## Calculated gap between filled and empty levels and maximum atomic spin moment of point defects in crystals that contain oxygen

Listed below are the gap between filled and empty levels and maximum atomic spin moment of 7 point defects in crystals that contain oxygen, as calculated with DD-RSH-CAM using the unnamed code. The structures used here were obtained from a previous relaxation with HSE06.

```
crystal   crystal structure                        defect  gap between filled and empty levels (eV)  max. spin moment of an atom (μB)
CdSiSnO5               C2/c  Si vacancy, cell of 47 atoms                                      2.33                             0.517
MnNiHO3              Cmc2_1    Ag-doped, cell of 24 atoms                                      2.83                             3.574
ZrSiO4             I4_1/amd    As-doped, cell of 48 atoms                                      3.21                             0.341
ZrO2                 P2_1/c    Au-doped, cell of 24 atoms                                      3.41                             0.493
Nb2O5                  C2/c    Sc-doped, cell of 28 atoms                                      3.42                             0.874
BeO                P4_2/mnm    Sb-doped, cell of 64 atoms                                      3.75                             0.159
SnO2                   Pbcn                        25% Mn                                      4.57                             3.028
```

The maximum atomic spin moment is largest for Ag-doped MnNiHO3 (3.574 μB) and smallest for Sb-doped BeO (0.159 μB). A systematic dependence of the maximum atomic spin moment on the gap between filled and empty levels cannot be identified from these data.